# Elemental crystals: calculated density and volume per atom

Calculated density and volume per atom are given below for 7 elemental crystals. All values were obtained with PBEsol+D4 using VASP 6.6.1.

```
crystal  structure  density (g/cm³)  volume per atom (Å³)
Co             hcp              9.6                  10.2
W              fcc             19.3                  15.8
Pt             fcc             21.9                  14.8
Cs             hcp              2.1                 105.4
I             Fmmm              6.1                  34.8
Zr             bcc              7.0                  21.5
I              bcc              6.6                  31.8
```

Where the density is higher, the volume per atom is usually smaller, although the relation is not strict. W and Co run against this trend. The density of W is higher (19.3 g/cm³ versus 9.6 g/cm³), while its volume per atom is larger (15.8 Å³ versus 10.2 Å³). Heavier atoms on average, 183.8 u against 58.9 u, explain why W is denser than Co although its volume per atom is larger. Density being mean atomic mass divided by volume per atom, the mass wins out here.